The table below lists the net spin moments per atom of 9 crystals that contain platinum, as calculated with LDA in FLEUR MaX-R8.1. Before these calculations, the structures had been relaxed using PBEsol. The mean atomic mass did not come from the calculations. It was obtained directly from the formula of each crystal.

```
crystal	mean atomic mass (u)	net moment per atom (μB)
FePt (R-3m)	125.46	1.52
FeCoPdPt (Pmmm)	104.07	1.33
MnFeCo3Pt3 (P4mm)	109.10	1.26
FeNiPdPt (P2/m)	104.01	1.06
MnFe2Pd5Pt4 (Pmmm)	123.25	1.05
MnPt3 (Cu3Au type)	160.04	1.02
MnCoPd3Pt3 (P-4m2)	127.30	0.89
CoCuPt (P3m1)	105.85	0.61
NiPd2Pt (Pmm2)	116.65	0.30
```

The largest net spin moment per atom in the table was that of FePt (1.52 μB), and the smallest was that of NiPd2Pt (0.30 μB). Across these crystals, the net spin moment per atom varied without any evident pattern with respect to the mean atomic mass.